We calculated the outward shift of the neighbours and maximum gap near the Fermi level of 8 point defects in crystals that contain tin with PBEsol, using VASP 6.6.1. The results are collected in the table.

```
crystal    crystal structure                                               defect  mean outward shift of neighbours (Å)  max. gap near the Fermi level (eV)
Mg2SiSnN4                I-4                  Mg-on-Si antisite, cell of 32 atoms                                  0.26                                 1.9
SiGeSn2O8               P2/m                  Sn-on-Si antisite, cell of 48 atoms                                  0.20                                 1.5
Rb2Sn2O3                R-3m           Rb vacancy (site 2 of 2), cell of 27 atoms                                  0.16                                 1.1
GeSnTeSe                 R3m                         Te vacancy, cell of 27 atoms                                  0.06                                 0.3
CsRbSnCl6              F-43m                  Cs-on-Rb antisite, cell of 36 atoms                                  0.03                                 2.5
HfSn3O8                 Pmmm            O vacancy (site 2 of 4), cell of 23 atoms                                 -0.06                                 0.9
HfSnO4                  Cmmm  O vacancy (next to 1 Hf and 2 Sn), cell of 23 atoms                                 -0.06                                 1.0
Si3SnO8                   C2            O vacancy (site 1 of 4), cell of 23 atoms                                 -0.32                                 3.3
```

Sorting the crystals by outward shift of the neighbours did not bring the maximum gap near the Fermi level into any clear order. At the top of the range for maximum gap near the Fermi level was the O vacancy in Si3SnO8 with 3.3 eV. At the bottom was the Te vacancy in GeSnTeSe with 0.3 eV.